This report covers 7 crystals that contain gallium. For each of them I calculated the elastic constant C44, density and Young's modulus with GFN1-xTB in tblite 0.8.0, and the table gives the values.

| crystal | C44 (GPa) | density (g/cm³) | Young's modulus (GPa) |
|---|---|---|---|
| Al2Ga5SbAs6 (R3m) | 21.9 | 4.81 | 56 |
| AlGa4InAs6 (P3m1) | 19.2 | 5.08 | 67 |
| Ga5InAs6 (R3) | 21.1 | 5.23 | 71 |
| AlGaIn2P4 (P3m1) | 23.9 | 3.89 | 79 |
| Al3Ga2As4P (R3m) | 26.8 | 4.10 | 79 |
| Ga3As2P (I-4m2) | 39.6 | 4.60 | 81 |
| Al4GaAsP4 (I-4) | 47.7 | 2.89 | 93 |

Broadly, a crystal with a higher elastic constant C44 also has a higher Young's modulus in these results. The trend fails for Al2Ga5SbAs6 and AlGa4InAs6. Al2Ga5SbAs6 leads in elastic constant C44, 21.9 GPa to 19.2 GPa, and yet its Young's modulus of 56 GPa is lower than the 67 GPa of AlGa4InAs6. Al4GaAsP4 comes out with the highest elastic constant C44 in the table, 47.7 GPa, while the lowest elastic constant C44, 19.2 GPa, belongs to AlGa4InAs6.

Whether all of these crystals can actually be made is not shown by calculations like these, and some of them exist only on paper.